The table below lists the ionisation energy and band gap of 10 films with (001) faces, as calculated with r2SCAN in GPAW.

| crystal | crystal structure | film | ionisation energy (eV) | band gap (eV) |
|---|---|---|---|---|
| Pb3Se2S(001) | Immm | 19.2 Å | 4.60 | 0.5 |
| CdSb(001) | Pbca | 8.5 Å | 4.73 | 1.0 |
| KSbS2(001) | C2/c | 11.7 Å | 4.88 | 1.6 |
| Si3Sn(001) | Cmcm | 6.0 Å, H-capped | 4.93 | 1.7 |
| NaSbO2(001) | C2/c | 10.9 Å | 4.93 | 2.0 |
| Cd2P3I(001) | C2/c | 3.7 Å | 4.97 | 1.5 |
| BaTeO3(001) | P2_1/m | 6.8 Å | 5.34 | 4.1 |
| TaNO(001) | P2_1/c | 7.7 Å | 7.12 | 2.3 |
| BaWO4(001) | I4_1/a | 12.5 Å | 7.19 | 5.0 |
| YNbO4(001) | P2/c | 10.5 Å | 7.49 | 3.9 |

The ionisation energy ranges from 4.60 eV for Pb3Se2S(001) to 7.49 eV for YNbO4(001). On the whole, the crystals with the larger band gap are also those with the higher ionisation energy. An exception is Si3Sn(001). Its band gap of 1.7 eV exceeds the 1.5 eV of Cd2P3I(001), but its ionisation energy, 4.93 eV, is lower than that of Cd2P3I(001), 4.97 eV. Averaged over the 5 crystals that contain oxygen, the ionisation energy is 6.41 eV. For the remaining crystals the mean is 4.82 eV.